Calculated lattice parameter c, mean nearest-neighbour distance and formation energy of crystals of space group I4mm

Below are the lattice parameter c, mean nearest-neighbour distance and formation energy of 8 crystals of space group I4mm. None of these numbers comes from experiment. They were all calculated in VASP at the SOGGA level.

```
crystal        c (Å)  mean nearest-neighbour distance (Å)  formation energy (eV/atom)
Zr4Ti4CdAg3  18.6923                                2.822                       -0.07
Zr4Ti4Ag3Hg  18.5876                                2.833                       -0.10
Zr4Ti4ZnAg3  18.4443                                2.803                       -0.08
Zr4Ti4Ag3Au  18.4122                                2.810                       -0.15
Zr4Ti4CuAg3  18.3550                                2.789                       -0.06
Ba2Ca2BiSbS  17.8456                                2.978                       -1.34
Ba2Ca2BiAsS  17.4675                                2.944                       -1.30
Ba2Ca2BiPS   17.3094                                2.927                       -1.24
```

Start with the extremes. Ba2Ca2BiSbS has the largest mean nearest-neighbour distance in the table, at 2.978 Å. Zr4Ti4CuAg3 has the smallest, at 2.789 Å. Now compare mean nearest-neighbour distance and formation energy. Crystals with a larger mean nearest-neighbour distance mostly have a lower formation energy. This is a tendency, not a strict rule.

Not every pair follows the trend. For Zr4Ti4CdAg3 the mean nearest-neighbour distance is 2.822 Å and the formation energy is -0.07 eV/atom. For Zr4Ti4ZnAg3 they are 2.803 Å and -0.08 eV/atom. So Zr4Ti4CdAg3 has the larger mean nearest-neighbour distance, but its formation energy is higher. The values Ba2Ca2BiPS 2.927 Å, Ba2Ca2BiAsS 2.944 Å, Ba2Ca2BiSbS 2.978 Å form a clean series. Only one element changes, from group member to group member. The mean nearest-neighbour distance goes up at every step.